**Results for point defects in crystals that contain germanium: maximum shift of a host atom, defect formation energy and maximum gap near the Fermi level**

The table that follows gives calculated values of maximum shift of a host atom, defect formation energy and maximum gap near the Fermi level for 15 point defects in crystals that contain germanium. All calculations were run in GPAW 26.7.0 with PBEsol.

| crystal | crystal structure | defect | max. shift of a host atom (Å) | defect formation energy (eV) | max. gap near the Fermi level (eV) |
|---|---|---|---|---|---|
| Si7Ge3 | Imm2 | Ge-on-Si antisite (site 4 of 4), cell of 30 atoms | 0.041 | -0.1 | 0.48 |
| SiGe3 | R3m | Ge-on-Si antisite, cell of 28 atoms | 0.041 | 0.0 | 0.31 |
| GeSnSe4 | I-4 | Ge vacancy, +0.8% biaxial strain in the (001) plane, cell of 29 atoms | 0.894 | 1.8 | 1.11 |
| SiGe | zinc blende | Li interstitial, cell of 55 atoms | 0.086 | 0.2 | 0.44 |
| Si5GeC6 | P3m1 | Ge-on-Si antisite (site 4 of 5), cell of 48 atoms | 0.072 | 1.3 | 1.58 |
| BaSrZrGeO6 | F-43m | Sr-on-Ba antisite, cell of 40 atoms | 0.031 | -0.2 | 4.06 |
| Ti3GeO8 | Cm | O vacancy (site 4 of 8), cell of 35 atoms | 0.463 | 4.2 | 1.41 |
| Si3Ge | R3m | Si-on-Ge antisite (site 1 of 2), cell of 32 atoms | 0.039 | 0.0 | 0.43 |
| Si2Ge | Imm2 | H interstitial, cell of 31 atoms | 0.475 | 1.4 | 0.32 |
| ZnGeP2 | I-42d | Cu interstitial, cell of 33 atoms | 0.088 | 1.7 | 0.63 |
| SiGeO4 | Cmmm | Ge-on-Si antisite, −1.5% biaxial strain in the (001) plane, cell of 24 atoms | 0.079 | 3.1 | 3.05 |
| Si7Ge | Pm | H interstitial, cell of 33 atoms | 0.486 | 1.4 | 0.30 |
| Ge4TeSeS2 | – | Ge-on-Se antisite, sheet, cell of 32 atoms | 0.216 | 1.9 | 0.51 |
| SiGe5N8 | Pm | N vacancy (site 6 of 8), cell of 27 atoms | 0.145 | 2.5 | 1.08 |
| GeTe | R3m | Te vacancy, +1% biaxial strain in the (0001) plane, cell of 31 atoms | 0.692 | 2.1 | 0.32 |

Of the crystals listed, the Ge vacancy in GeSnSe4 has the largest maximum shift of a host atom, at 0.894 Å, and the Sr-on-Ba antisite in BaSrZrGeO6 the smallest, at 0.031 Å. A higher defect formation energy generally goes along with a larger maximum shift of a host atom in this table. The tendency is not without exceptions. Thus the Ge-on-Si antisite in SiGeO4 has a higher defect formation energy than the H interstitial in Si7Ge (3.1 eV against 1.4 eV), yet its maximum shift of a host atom is smaller: 0.079 Å compared with 0.486 Å. Defect energies in this section are for neutral defects, with atoms exchanged with the pure elements.